This table summarises the effective hole mass and effective electron mass of 15 crystals that contain zinc. The values are not measured but were calculated with PBEsol in VASP.

| crystal | structure | hole mass (mₑ) | electron mass (mₑ) |
|---|---|---|---|
| ZnPbSe2 | P6_3mc | 0.435 | 0.859 |
| MgZnPbSe3 | P3m1 | 0.647 | 0.550 |
| NaZnBO3 | C2/c | 1.381 | 0.449 |
| Mg4Zn3O7 | R3m | 1.211 | 0.319 |
| ScZn4AlO7 | P6_3/mmc | 1.178 | 0.281 |
| MgZn2CdSeS3 | Cm | 0.390 | 0.159 |
| MgZnSn2O6 | Pm | 2.485 | 0.148 |
| MgZnCdHgS4 | P3 | 0.362 | 0.135 |
| ZnCd5S6 | R3 | 0.334 | 0.126 |
| Zn6Te5S | P31m | 0.238 | 0.111 |
| ZnCdSeS | Pmm2 | 0.232 | 0.100 |
| Zn6Te3Se2S | P31m | 0.216 | 0.098 |
| MgZn2CdTe4 | P3m1 | 0.248 | 0.094 |
| Zn6TeSe4S | P3m1 | 0.251 | 0.091 |
| ZnGa2SiAs4 | I-42m | 0.129 | 0.051 |

The effective electron mass is largest for ZnPbSe2, at 0.859 mₑ, and smallest for ZnGa2SiAs4, at 0.051 mₑ. As a rule, though with some exceptions, the crystals with a larger effective electron mass are also those with a larger effective hole mass. One departure concerns ZnPbSe2 and MgZnSn2O6. With an effective electron mass of 0.859 mₑ, ZnPbSe2 exceeds MgZnSn2O6 (0.148 mₑ), while its effective hole mass, at 0.435 mₑ, is smaller than that of MgZnSn2O6, at 2.485 mₑ.